Table of mean nearest-neighbour distance and formation energy for 14 crystals of space group Amm2. The calculations were done in VASP with PBEsol. Mean atomic mass comes straight from the formula, not from the calculations.

| crystal | mean nearest-neighbour distance (Å) | mean atomic mass (u) | formation energy (eV/atom) |
|---|---|---|---|
| In2Ag7Au2Sn | 2.87 | 124.8 | 0.02 |
| Cs2PdBr3Cl | 2.70 | 92.5 | −1.37 |
| Ni3Au3Sn2 | 2.67 | 125.6 | −0.02 |
| ZrHf2Al3Ni3 | 2.54 | 78.4 | −0.66 |
| TaNb5P6 | 2.52 | 69.3 | −1.08 |
| Cu2BrCl | 2.51 | 60.6 | −0.22 |
| GaIn3Sb3N | 2.41 | 99.2 | 0.09 |
| Hf2Ni8AsP3 | 2.29 | 71.0 | −0.79 |
| Ta3VS10 | 2.23 | 65.3 | −0.54 |
| Sr3ZrHfSnO9 | 2.20 | 53.0 | −3.06 |
| ZrHf6TiO16 | 2.01 | 61.1 | −3.56 |
| KTiSn2O6 | 2.00 | 42.0 | −1.88 |
| MoSnO5 | 1.89 | 42.1 | −1.73 |
| Sc3ZrB2C4 | 1.78 | 29.6 | −0.65 |

The mean nearest-neighbour distance of In2Ag7Au2Sn is largest in the table at 2.87 Å, while that of Sc3ZrB2C4 is smallest at 1.78 Å. Mean nearest-neighbour distance and mean atomic mass tend to go up together here: where the mean nearest-neighbour distance is larger, the mean atomic mass is mostly higher as well. Not every pair follows it. For ZrHf2Al3Ni3 the mean nearest-neighbour distance is 2.54 Å and for GaIn3Sb3N it is 2.41 Å, but the mean atomic mass of ZrHf2Al3Ni3 (78.4 u) is lower than that of GaIn3Sb3N (99.2 u).